**Films with (100) faces and their surface energy, ionisation energy and electron affinity**

We calculated the surface energy, ionisation energy and electron affinity of 19 films with (100) faces with r2SCAN. The runs were done in the unnamed plane-wave code. The table shows the results.

```
crystal,crystal structure,film,surface energy (J/m²),ionisation energy (eV),electron affinity (eV)
GeO2(100),rutile,8.9 Å,1.2,8.84,5.8
V2O5(100),Pmmn,3.5 Å,0.5,8.03,5.2
TiO2(100),P2_1/c,4.7 Å,1.2,7.97,5.2
HfSnO4(100),Cmmm,10.2 Å,1.3,7.55,5.8
ZrHfO4(100),P2_1,10.2 Å,1.8,7.54,3.5
Ba2SnPbO6(100),I4/m,8.9 Å,1.1,6.12,5.3
Al4GaP5(100),Imm2,7.8 Å,1.0,5.95,4.2
Lu4S5O(100),C2,14.7 Å,0.7,5.83,2.9
MgZn2Te3(100),Imm2,8.7 Å,0.3,5.67,3.1
LiInO2(100),I4_1/amd,4.3 Å,0.9,5.65,3.3
YAl4N5(100),C2/m,17.4 Å,2.8,5.47,5.0
MgAg2GeTe4(100),I-42m,9.5 Å,0.6,5.38,4.9
ZnP2(100),Pna2_1,4.6 Å,0.6,5.21,3.4
Si2Ge3C(100),Imm2,9.1 Å,1.2,5.00,4.8
KAuS(100),Cmcm,9.4 Å,0.2,4.40,2.0
BaAgSeF(100),P4/nmm,8.6 Å,0.6,3.85,2.2
Sc5AlN6(100),C2/m,6.6 Å,1.2,3.37,2.5
Sc2GaN3(100),Cmc2_1,5.4 Å,1.7,3.27,1.9
SrCaSb(100),I4/mmm,9.7 Å,0.7,2.63,2.5
```

The ionisation energy ranges from 2.63 eV for SrCaSb(100) to 8.84 eV for GeO2(100). The ionisation energy and the electron affinity tend to rise together. A higher ionisation energy mostly goes with a larger electron affinity. The tendency does not hold for Lu4S5O(100) and Si2Ge3C(100). The ionisation energy of Lu4S5O(100) is higher (5.83 eV, against 5.00 eV for Si2Ge3C(100)). Its electron affinity is smaller (2.9 eV, against 4.8 eV). Compare HfSnO4(100) (ionisation energy 7.55 eV) with ZrHfO4(100) (ionisation energy 7.54 eV). The ionisation energy is nearly the same. The electron affinity is not: 5.8 eV against 3.5 eV.